### Density and volume per atom of crystals of three elements: Calculated Values

This table covers 9 crystals of three elements. Their density and volume per atom come from r2SCAN+rVV10 calculations run in the unnamed plane-wave code. Unlike the other columns, the mean atomic mass follows directly from the formula.

```
crystal	structure	density (g/cm³)	volume per atom (Å³)	mean atomic mass (u)
VCoCu	Imm2	8.52	11.27	58
V2GaC	P6_3/mmc	6.52	11.69	46
In2SeS	R3m	5.08	27.82	85
ZrMo3N4	P-3m1	8.67	10.42	54
Ni3CuO4	Fmmm	6.41	9.83	38
ZrTaF6	Fm-3m	4.52	17.73	48
AlBN2	Amm2	2.57	10.65	16
In3Ni2Au	Cmmm	9.89	18.44	110
Zn6WO8	Fm-3m	7.28	10.71	47
```

Where the volume per atom is larger, the mean atomic mass is usually higher too. The tendency fails for V2GaC and ZrMo3N4. Although V2GaC has the larger volume per atom, 11.69 Å³ against 10.42 Å³, its mean atomic mass of 46 u is lower than the 54 u of ZrMo3N4. At 27.82 Å³, the volume per atom of In2SeS is the largest in the set, and at 9.83 Å³, that of Ni3CuO4 is the smallest.